We calculate the effective electron mass, Young's modulus and effective hole mass of 6 crystals that contain oxygen with revPBE+D3(BJ), using Quantum ESPRESSO, and collect the results in the table below. Note the difference in origin: the calculations give the other values, while the formula gives the mean atomic mass.

| crystal | structure | electron mass (mₑ) | Young's modulus (GPa) | hole mass (mₑ) | mean atomic mass (u) |
|---|---|---|---|---|---|
| MgO | rock salt | 0.362 | 314.6 | 0.884 | 20.15 |
| CaO | rock salt | 0.573 | 192.5 | 0.868 | 28.04 |
| SrO | rock salt | 0.525 | 142.7 | 0.878 | 51.81 |
| Ca4SO3 | Pm-3m | 0.513 | 153.1 | 0.752 | 30.05 |
| BaO | rock salt | 0.512 | 95.0 | 1.051 | 76.66 |
| Ca4S3O | Pm-3m | 0.430 | 115.7 | 0.784 | 34.06 |

The Young's modulus ranges from 95.0 GPa for BaO up to 314.6 GPa for MgO. You can see a tendency for the mean atomic mass to be lower where the Young's modulus is higher. The tendency breaks for SrO and Ca4S3O. With 142.7 GPa against 115.7 GPa, the Young's modulus of SrO is higher, yet its mean atomic mass (51.81 u) is higher than that of Ca4S3O (34.06 u). Down one group, the Young's modulus falls steadily: MgO 314.6 GPa, CaO 192.5 GPa, SrO 142.7 GPa, BaO 95.0 GPa.